# Mean nearest-neighbour distance and band gap calculated for single layers

Using Quantum ESPRESSO with RPBE, we calculated the mean nearest-neighbour distance and band gap of 9 single layers. The table summarizes the values.

```
crystal  mean nearest-neighbour distance (Å)  band gap (eV)
PbTeS                                  2.949          0.000
NbS2                                   2.496          0.000
Hg2PBr                                 2.627          0.000
VTeS                                   2.501          0.000
CuSnO2                                 2.049          0.000
WTeS                                   2.554          0.215
Zn2PBr                                 2.408          0.568
InTe                                   2.888          1.196
MoSe2                                  2.559          1.373
```

The band gap does not follow the mean nearest-neighbour distance in any clear way across this set. Although WTeS and MoSe2 share almost the same mean nearest-neighbour distance (2.554 Å against 2.559 Å), the band gap of WTeS is 0.215 eV and that of MoSe2 is 1.373 eV. The largest mean nearest-neighbour distance in the table belongs to PbTeS (2.949 Å), and the smallest belongs to CuSnO2 (2.049 Å).